Overview of minimum direct gap and effective hole mass for crystals that contain indium

The table below gives the minimum direct gap and effective hole mass of 17 crystals that contain indium, all calculated with LDA in CP2K. The structures had already been relaxed with PBEsol before any of these calculations.

| crystal | minimum direct gap (eV) | hole mass (mₑ) |
|---|---|---|
| Y3Al2InN6 (Cm) | 1.4 | 0.70 |
| In2CdS4 (spinel) | 1.1 | 0.93 |
| ScAl2In3N6 (P3m1) | 0.8 | 0.56 |
| AlGa3In2N6 (Cm) | 1.1 | 0.36 |
| Al2GaInN4 (P-42m) | 2.0 | 0.49 |
| Zn3In2Si3N8 (Pm) | 0.8 | 0.82 |
| AlGa3In4N8 (P-4) | 0.6 | 0.22 |
| In2Ag2GeS6 (Cc) | 0.6 | 0.89 |
| TiZnIn2N4 (P-6m2) | 0.5 | 0.98 |
| Sc3Al2InN6 (Cm) | 1.9 | 0.50 |
| Sc6AlInN8 (P-42m) | 2.1 | 2.88 |
| Na5InSe2S2 (P2_1) | 1.5 | 0.52 |
| Y6AlInN8 (P-42m) | 0.6 | 1.53 |
| Sc2AlInS6 (R3) | 1.3 | 1.21 |
| ScZnInO4 (R3m) | 1.8 | 1.87 |
| GaInSe2 (Pmn2_1) | 1.0 | 0.31 |
| Al4InAs2P3 (Imm2) | 1.3 | 0.28 |

As far as this table goes, knowing the minimum direct gap of a crystal tells you little about its effective hole mass. Of all the crystals here, Sc6AlInN8 has the largest effective hole mass (2.88 mₑ) and AlGa3In4N8 the smallest (0.22 mₑ).